Calculated values of minimum direct gap, volume per atom and formation energy follow for 10 crystals that contain germanium. Method: r2SCAN. Program: unnamed code.

```
crystal     structure  minimum direct gap (eV)  volume per atom (Å³)  formation energy (eV/atom)
LaTaSiGeO8      I-4m2                      3.8                 12.19                      −2.791
Zr2GeSnO8         I-4                      4.4                 11.00                      −2.767
TiMnIrGe        F-43m                      0.8                 13.29                      −0.518
Cs2GePbBr6      Fm-3m                      1.4                 37.73                      −1.463
TiGeP2O            Cc                      1.1                 20.53                      −0.808
ZnGeSe3           R-3                      0.4                 23.39                      −0.321
Ge3Sn3N8           R3                      1.0                 13.11                       0.127
MgGeN2         Pna2_1                      3.3                 11.74                      −0.734
GeSn5N8            Pm                      0.7                 15.81                       0.182
GePN3            Amm2                      1.6                 11.76                      −0.225
```

- The volume per atom of Cs2GePbBr6 is the largest in the set (37.73 Å³). The volume per atom of Zr2GeSnO8 is the smallest (11.00 Å³).
- Sorting by volume per atom roughly reverses the order by minimum direct gap. A larger volume per atom mostly means a smaller minimum direct gap.
- Compare Cs2GePbBr6 and TiMnIrGe. Volume per atom: 37.73 Å³ and 13.29 Å³. Minimum direct gap: 1.4 eV and 0.8 eV. So Cs2GePbBr6 has the larger volume per atom but the larger minimum direct gap.